Mean nearest-neighbour distance and formation energy for crystals that contain osmium

This page collects calculated mean nearest-neighbour distance and formation energy for 11 crystals that contain osmium. The calculations used PBEsol as implemented in VASP. Mean atomic masses come directly from the formulas, not from the calculations.

| crystal | mean atomic mass (u) | mean nearest-neighbour distance (Å) | formation energy (eV/atom) |
|---|---|---|---|
| Os6GeAs (R-3m) | 161 | 2.5191 | 0.607 |
| IrOsGe (P4/nmm) | 152 | 2.5067 | 0.272 |
| OsRe3 (Pm-3n) | 187 | 2.5166 | 0.217 |
| Co2Os (C2/c) | 103 | 2.4674 | 0.045 |
| Ta4Ru3Os (C2) | 152 | 2.6737 | -0.198 |
| Be2Os (P6_3/mmc) | 69 | 2.2643 | -0.259 |
| BeOs2Si (Heusler) | 104 | 2.4801 | -0.326 |
| CsRbOs4O12 (I-4m2) | 65 | 2.0359 | -1.271 |
| OsTcO6 (P4/mmm) | 48 | 1.8588 | -1.276 |
| Li2IrOsO6 (R3) | 49 | 1.9122 | -1.338 |
| Li2NbOsO6 (R-3) | 39 | 1.9566 | -1.991 |

The mean nearest-neighbour distance is largest for Ta4Ru3Os and smallest for OsTcO6, with values of 2.6737 Å and 1.8588 Å. There is a general tendency for the mean atomic mass to be higher in crystals where the mean nearest-neighbour distance is larger. An exception appears with Ta4Ru3Os, whose mean nearest-neighbour distance of 2.6737 Å exceeds that of OsRe3 (2.5166 Å). Its mean atomic mass, 152 u, is nevertheless lower than that of OsRe3, 187 u.